**Values of density and volume per atom in a set of crystals that contain molybdenum**

The table lists the density and volume per atom of 11 crystals that contain molybdenum, calculated with PBE+D3(BJ) in VASP 6.6.1. Unlike the calculated columns, the mean atomic mass comes from the formula.

```
crystal	density (g/cm³)	volume per atom (Å³)	mean atomic mass (u)
MoN2 (R3m)	5.982	11.5	41
InMoSbO6 (P2_12_12)	5.650	14.0	48
MoSi2 (I4/mmm)	6.408	13.1	51
MoS2 (CdI2 type)	5.233	16.9	53
MoS2 (P1)	5.149	17.2	53
MoS2 (R3m)	5.151	17.2	53
MoS2 (Cm)	4.654	19.0	53
MoP (WC type)	7.490	14.1	63
MoTe2 (Pmn2_1)	7.996	24.3	117
MoTe2 (CdI2 type)	7.972	24.4	117
MoTe2 (P2_1/m)	8.022	24.2	117
```

MoN2 sits at the bottom of the volume per atom range with 11.5 Å³, and MoTe2 (CdI2 type) at the top with 24.4 Å³. The mean atomic mass is usually higher where the volume per atom is larger. Exceptions exist. One is MoS2 (P1), whose volume per atom of 17.2 Å³ is larger than the 14.1 Å³ of MoP, while its mean atomic mass of 53 u is lower than the 63 u of MoP.